For 10 crystals that contain strontium I calculated the shear moduli with PET-OMat-S, using UPET 0.3.1, and collected the results below. The mean atomic mass column isn't a calculated result. It follows directly from the formula.

| crystal | structure | mean atomic mass (u) | shear modulus (GPa) |
|---|---|---|---|
| Sr2VPtO6 | P4/mmm | 51.7 | 76.05 |
| SrTiGa4 | P6/mmm | 69.1 | 31.94 |
| Sr2CdP2 | Ibam | 69.9 | 21.52 |
| Sr4Sn2BiSbP4 | I4mm | 86.9 | 20.37 |
| Sr2HgP2 | Ibam | 87.6 | 18.68 |
| Sr2PCl | R-3m | 60.4 | 17.56 |
| SrCo2 | cubic Laves | 68.5 | 16.31 |
| SrAg2Se2 | P-3m1 | 92.3 | 14.20 |
| SrZrZn4Sb4 | P2/m | 92.7 | 13.22 |
| Na5Sr2Bi3 | I4/mmm | 91.7 | 9.80 |

There is a rough inverse trend. A higher shear modulus usually comes with a lower mean atomic mass. Compare Sr2CdP2 and Sr2PCl: Sr2CdP2 has a shear modulus of 21.52 GPa and Sr2PCl one of 17.56 GPa, so Sr2CdP2 has the higher shear modulus. Its mean atomic mass is higher, though: 69.9 u for Sr2CdP2, 60.4 u for Sr2PCl. Of all the crystals here, Na5Sr2Bi3 has the lowest shear modulus, 9.80 GPa, and Sr2VPtO6 the highest, 76.05 GPa.